### The maximum shift of a host atom, outward shift of the neighbours and defect formation energy of indium vacancies

Below you will find 12 indium vacancies. Their maximum shift of a host atom, outward shift of the neighbours and defect formation energy were calculated with SevenNet-0, and SevenNet 0.13.0 was the program used.

\begin{tabular}{lrrrrr}
\hline
crystal & crystal structure & defect & max. shift of a host atom (Å) & mean outward shift of neighbours (Å) & defect formation energy (eV) \\
\hline
Al3InN4 & Pm-3m & In vacancy, cell of 31 atoms & 0.123 & -0.04 & 2.62 \\
AlInP2 & R3m & In vacancy, cell of 27 atoms & 0.466 & -0.41 & 2.39 \\
AlInCu2O4 & R-3m & In vacancy, cell of 31 atoms & 0.229 & 0.08 & 4.84 \\
In2TeC & R3m & In vacancy (3-fold site), −1\% biaxial strain in the (0001) plane, cell of 27 atoms & 0.546 & 0.55 & 3.14 \\
In2Ni9Sb & P4/mmm & In vacancy, cell of 47 atoms & 0.148 & -0.13 & 2.20 \\
GaInN2 & P3m1 & In vacancy (site 1 of 2), +2.4\% biaxial strain in the (0001) plane, cell of 31 atoms & 0.361 & 0.10 & 5.50 \\
Al5In2P7 & R3m & In vacancy (site 1 of 2), cell of 41 atoms & 0.442 & -0.42 & 2.25 \\
In2O3 & Ia-3 & In vacancy (site 1 of 2), cell of 39 atoms & 0.247 & 0.24 & 7.75 \\
Ga2InN3 & P6\_3mc & In vacancy, cell of 35 atoms & 0.228 & 0.06 & 5.35 \\
GaIn3O6 & R3 & In vacancy (site 1 of 3), cell of 39 atoms & 0.200 & 0.18 & 7.66 \\
ScIn3N4 & P4/mmm & In vacancy (site 2 of 2), −3\% biaxial strain in the (001) plane, cell of 31 atoms & 0.161 & 0.09 & 0.92 \\
InBP2 & R3m & In vacancy, cell of 27 atoms & 0.770 & -0.38 & -2.72 \\
\hline
\end{tabular}

Next, compare defect formation energy and outward shift of the neighbours. In this table, a higher defect formation energy usually goes along with a larger outward shift of the neighbours. Looking closely, the In vacancy in Al3InN4 and the In vacancy in ScIn3N4 do not fit the pattern. The defect formation energy is 2.62 eV for the In vacancy in Al3InN4 and 0.92 eV for the In vacancy in ScIn3N4, while the outward shift of the neighbours is -0.04 Å for the In vacancy in Al3InN4 and 0.09 Å for the In vacancy in ScIn3N4, so the outward shift of the neighbours of the In vacancy in Al3InN4 is smaller. On average, the outward shift of the neighbours is -0.40 Å for the 3 crystals that contain phosphorus and 0.13 Å for the remaining ones. A quick scan shows that the outward shift of the neighbours ranges from -0.42 Å for the In vacancy in Al5In2P7 up to 0.55 Å for the In vacancy in In2TeC. Keep in mind that the defects are neutral and that their energies are given for exchange of atoms with the pure elements.